**On the elastic constant C33, transverse speed of sound, formation energy and elastic constant C11 of crystals of four elements**

Calculations with VASP at the PBE level furnish the elastic constant C33, transverse speed of sound, formation energy and elastic constant C11 of the 14 crystals of four elements collected in the following table.

| crystal | C33 (GPa) | transverse speed of sound (km/s) | formation energy (eV/atom) | C11 (GPa) |
|---|---|---|---|---|
| NaLiTa2O6 (P4/mmm) | 446.02 | 4.06 | -2.62 | 445.2 |
| Y2ScInN4 (R-3m) | 324.59 | 4.07 | -1.24 | 326.0 |
| Ti3NiPt2Ge3 (I-4m2) | 215.30 | 2.71 | -0.79 | 238.3 |
| Sc2InCuO4 (P-6m2) | 320.02 | 3.25 | -2.42 | 205.8 |
| Sr3CaPtO6 (R-3c) | 214.93 | 3.00 | -2.33 | 161.5 |
| YPbPO (P4/mmm) | 105.33 | 2.47 | -1.18 | 146.8 |
| YPbPTe (P4/mmm) | 138.22 | 2.29 | -0.75 | 112.1 |
| Zn4TeSeS2 (P-4m2) | 79.43 | 2.43 | -0.65 | 104.9 |
| CaLiInF6 (P-31c) | 72.92 | 2.65 | -3.09 | 87.9 |
| Al3GaIn2Sb6 (P3m1) | 91.30 | 2.24 | -0.12 | 78.0 |
| AlIn3Sb3As (R3m) | 79.40 | 2.05 | -0.15 | 74.5 |
| Zn2HgTe2Se (I-4m2) | 58.91 | 1.72 | -0.40 | 74.1 |
| ZnAg2SiSe4 (I-4) | 61.20 | 1.82 | -0.39 | 69.9 |
| K2Sn2SbP (P3m1) | 34.91 | 1.95 | -0.33 | 48.1 |

- In most cases, the crystal with the higher elastic constant C11 of a given pair is also the one with the higher transverse speed of sound.
- Compare YPbPTe with CaLiInF6. With 112.1 GPa against 87.9 GPa, YPbPTe has a higher elastic constant C11, yet its transverse speed of sound of 2.29 km/s is lower than the 2.65 km/s of CaLiInF6.
- The 3 crystals that contain selenium have a mean transverse speed of sound of 1.99 km/s, the remainder one of 2.79 km/s.
- The transverse speed of sound ranges from 1.72 km/s for Zn2HgTe2Se to 4.07 km/s for Y2ScInN4.